Computed density and minimum optical phonon frequency for a set of crystals of space group I4/mmm

The 12 crystals of space group I4/mmm considered here were each calculated with r2SCAN, using the unnamed plane-wave code, and their density and minimum optical phonon frequency are collected in the table.

\begin{tabular}{lrr}
\hline
crystal & density (g/cm³) & min. optical phonon at Γ (cm⁻¹) \\
\hline
FeNi2 & 8.760 & 183.4 \\
ThFe2Si2 & 8.538 & 129.9 \\
Nb2W3 & 14.744 & 104.7 \\
BaFe2As2 & 6.802 & 92.1 \\
Ba2HfO4 & 7.339 & 86.2 \\
CoAuSn & 12.181 & 71.9 \\
CaPd2P2 & 6.277 & 68.2 \\
NiAuSn & 12.004 & 62.9 \\
Th2SbN2 & 8.938 & 62.1 \\
Nb2Au3 & 14.801 & 57.8 \\
SrCd4 & 6.677 & 48.9 \\
LaPd2Ge2 & 8.477 & 47.0 \\
\hline
\end{tabular}

No clear relation between density and minimum optical phonon frequency is apparent in this table. Crystals that contain iron, 3 in number, show a mean minimum optical phonon frequency of 135.1 cm⁻¹, while the others show 67.7 cm⁻¹. For ThFe2Si2 the density is 8.538 g/cm³, for LaPd2Ge2 it is 8.477 g/cm³, practically the same. Their minimum optical phonon frequency, however, is 129.9 cm⁻¹ and 47.0 cm⁻¹ respectively. FeNi2 shows the highest minimum optical phonon frequency in the set, 183.4 cm⁻¹, while the lowest minimum optical phonon frequency, 47.0 cm⁻¹, is found for LaPd2Ge2.